### Calculated work function, net spin moment per atom and density of states near the Fermi level for films that contain nickel

We run r2SCAN calculations in VASP on 10 films that contain nickel and collect their work function, net spin moment per atom and density of states near the Fermi level in the table below. We take the crystal structures as relaxed beforehand with PBE, and compute everything here on top of them.

| crystal | crystal structure | film | work function (eV) | net moment per atom (μB) | DOS within 0.2 eV of the Fermi level (states/eV per atom) |
|---|---|---|---|---|---|
| Ni3Pd(111) | Cu3Au type | 6.3 Å | 4.7 | 0.8 | 0.92 |
| FeNi2(100) | I4/mmm | 6.3 Å | 4.2 | 1.5 | 0.79 |
| MnNiAs(110) | half-Heusler | 4.0 Å | 4.3 | 1.5 | 0.66 |
| Fe2NiRu(110) | P4/mmm | 8.4 Å | 4.8 | 2.1 | 0.69 |
| Ni2Pd(10-10) | CdI2 type | 11.4 Å | 4.7 | 0.6 | 0.95 |
| Ni3Pd2(001) | C2/m | 10.9 Å | 4.7 | 0.6 | 1.06 |
| MnFeNi2(100) | I-4m2 | 7.1 Å | 4.2 | 2.1 | 0.70 |
| FeNi2Pt(110) | Pmmm | 8.5 Å | 5.1 | 1.3 | 0.88 |
| CoNiPt2(110) | Pmmm | 6.5 Å | 5.0 | 1.0 | 0.82 |
| Ni4Pt3(100) | C2/m | 16.0 Å | 5.1 | 0.6 | 0.80 |

When the net spin moment per atom goes up, the density of states near the Fermi level mostly goes down. Ni3Pd(111) breaks this: its net spin moment per atom is 0.8 μB against 0.6 μB for Ni4Pt3(100), so it has the larger net spin moment per atom, yet its density of states near the Fermi level of 0.92 states/eV per atom is higher than the 0.80 states/eV per atom of Ni4Pt3(100). The 4 crystals that contain iron have a mean net spin moment per atom of 1.8 μB, and the others have one of 0.8 μB.